We use SIESTA with LDA to calculate the net spin moments per atom of 15 crystals that contain lithium. The table shows the results. The crystal structures come from an earlier relaxation with PBEsol. We obtain the mean atomic mass from the formula, not from the calculations. These calculations cannot tell whether every crystal here can actually be made. Some exist only on paper.

| crystal | net moment per atom (μB) | mean atomic mass (u) |
|---|---|---|
| LiNbCrO4 (P4_322) | 0.5 | 31 |
| LiVFeO4 (Cmcm) | 0.6 | 25 |
| LiNbMnO4 (P4_322) | 0.7 | 31 |
| BaLi9Co2 (P6/mmm) | 0.2 | 26 |
| LiVS2 (C2/m) | 0.0 | 31 |
| NaLiFe2F6 (Amm2) | 0.8 | 26 |
| Li6CoPb2 (P-62m) | 0.1 | 57 |
| Li3Ti2Ir3B (R3m) | 0.0 | 78 |
| LiNbCoO4 (P4_322) | 0.4 | 32 |
| LiV2O4 (spinel) | 0.3 | 25 |
| LiNbVO4 (P4_322) | 0.4 | 31 |
| LiFe6Si4 (R-3m) | 0.8 | 41 |
| LiFe6Ge4 (R-3m) | 0.8 | 58 |
| LiMn4O8 (R-3m) | 0.8 | 27 |
| LiMg6MnO8 (P4/mmm) | 0.2 | 21 |

In this table, the net spin moment per atom and the mean atomic mass show no clear relation. The mean net spin moment per atom is 0.8 μB for the 4 crystals that contain iron, compared with 0.3 μB for the rest of the table.